Computed electron affinity and band gap of selected films with (11-20) faces

The electron affinity and band gap shown for the following 10 films with (11-20) faces were obtained by calculation, with r2SCAN as the method and VASP 6.6.1 as the code.

```
crystal             crystal structure    film  electron affinity (eV)  band gap (eV)
Ca2BrN(11-20)                    R-3m   3.7 Å                     1.6            1.4
KInS2(11-20)                     R-3m   3.9 Å                     2.4            3.2
Mg2Zn2SeS3(11-20)                P3m1   9.9 Å                     3.1            3.0
InAs(11-20)                  wurtzite   4.3 Å                     3.5            2.1
AlAs(11-20)                  wurtzite  14.0 Å                     3.8            1.8
Sn3TeSeS(11-20)                  P3m1   6.4 Å                     4.0            0.6
Zn2Cd3Se2S3(11-20)                R3m   8.1 Å                     4.0            2.1
ZnHg4Te5(11-20)                   R3m   6.8 Å                     4.0            1.1
AlGa2In2Sb5(11-20)                R3m   6.8 Å                     4.5            0.3
AlGa2Sb2As(11-20)                P3m1   6.4 Å                     4.7            0.4
```

In most cases, a crystal whose electron affinity is larger has a smaller band gap. For InAs(11-20) and Ca2BrN(11-20), the relation is reversed. The electron affinity of InAs(11-20) is larger (3.5 eV against 1.6 eV), but its band gap is larger (2.1 eV against 1.4 eV). Taking only the 3 crystals that contain aluminium, the electron affinity averages 4.3 eV. The remaining crystals average 3.2 eV. Among these crystals, AlGa2Sb2As(11-20) has the largest electron affinity (4.7 eV) and Ca2BrN(11-20) the smallest (1.6 eV).